**Point defects in crystals that contain nitrogen: calculated distance to the site's neighbours and change in volume per atom**

We have now completed MACE-MPA-0 calculations in MACE for 10 point defects in crystals that contain nitrogen, and the table below gives the resulting distance to the site's neighbours and change in volume per atom for each of them.

| crystal | crystal structure | defect | mean distance to neighbours (Å) | change in volume (%) |
|---|---|---|---|---|
| Y8C3N | R-3m | 12.5% Hf | 2.1937 | -4.5 |
| HfN | rock salt | Mg-doped, cell of 54 atoms | 2.2318 | -0.4 |
| AlN | wurtzite | 25% Zn | 2.0125 | 3.7 |
| Hf4CN3 | I4/mmm | 6.67% B | 2.3021 | 0.9 |
| ZrTiCN | R3m | 12.5% B | 2.2397 | 0.8 |
| BN | wurtzite | Fe-doped, cell of 72 atoms | 1.8085 | 2.5 |
| KCSN | Pbcm | P-doped, cell of 32 atoms | 1.5901 | 2.5 |
| TaWN2 | Pmm2 | 25% Hf, +1% biaxial strain in the (010) plane | 2.2181 | 1.9 |
| TaN | WC type | 12.5% Hf, −2.4% biaxial strain in the (0001) plane | 2.2200 | 0.4 |
| Zr2HfCN2 | P3m1 | 25% P | 2.4535 | 3.1 |

As far as this table shows, the change in volume per atom and the distance to the site's neighbours vary independently of each other.